**A table of crystals that contain arsenic with their mean nearest-neighbour distance and Fermi velocity**

Using GPAW with PBE, the mean nearest-neighbour distance and Fermi velocity were calculated for each of 9 crystals that contain arsenic, and the table records the results.

```
crystal,structure,mean nearest-neighbour distance (Å),mean Fermi velocity (×10⁵ m/s)
NbAs,rock salt,2.6340,5.213
WAs,wurtzite,2.5553,3.325
NbVAsP,Imm2,2.4997,2.526
CdPbAs2,P-4m2,2.6926,4.052
LuYBiAs,R3m,2.9498,6.647
Ta2AsP,P-6m2,2.5651,3.783
In2SbAs,C222,2.9133,9.609
AlFeAsN,P3m1,2.0523,2.959
MgSiAs2,R-3m,2.6254,6.378
```

As a rule, though not without exceptions, the crystals with the larger mean nearest-neighbour distance were also those with the higher Fermi velocity. For CdPbAs2 compared with MgSiAs2, the tendency was reversed. The mean nearest-neighbour distance was 2.6926 Å against 2.6254 Å, while the Fermi velocity was 4.052 ×10⁵ m/s against 6.378 ×10⁵ m/s, so CdPbAs2 had the larger mean nearest-neighbour distance and still the lower Fermi velocity.